Computed maximum shift of a host atom and outward shift of the neighbours for barium vacancies

These are calculated values, not measured ones: maximum shift of a host atom and outward shift of the neighbours for 9 barium vacancies, computed with PET-OMat-S using UPET 0.3.1.

```
crystal     crystal structure                                      defect  max. shift of a host atom (Å)  mean outward shift of neighbours (Å)
Ba3Sc2HfO9              P-3m1  Ba vacancy (site 1 of 2), cell of 29 atoms                          0.107                                  0.05
Ba2GaSnP               P2_1/m  Ba vacancy (3-fold site), cell of 29 atoms                          0.144                                  0.09
BaFe2As2               I4/mmm                Ba vacancy, cell of 24 atoms                          0.143                                 -0.02
Ba2MgWO6                Fm-3m                Ba vacancy, cell of 29 atoms                          0.084                                  0.04
BaPd2             cubic Laves                Ba vacancy, cell of 23 atoms                          0.489                                 -0.06
BaBr2                    Pnma                Ba vacancy, cell of 23 atoms                          1.839                                 -0.08
Ba3Hf2SnO9              P-3m1  Ba vacancy (site 2 of 2), cell of 29 atoms                          0.073                                  0.04
Ba2ZrTiO6               Fm-3m                Ba vacancy, cell of 39 atoms                          0.077                                  0.06
Ba3CaCl4F4               I4mm  Ba vacancy (site 1 of 2), cell of 23 atoms                          1.885                                  0.39
```

The outward shift of the neighbours ranges from -0.08 Å for the Ba vacancy in BaBr2 up to 0.39 Å for the Ba vacancy in Ba3CaCl4F4. Sorting by maximum shift of a host atom does not put the outward shift of the neighbours in any recognizable order.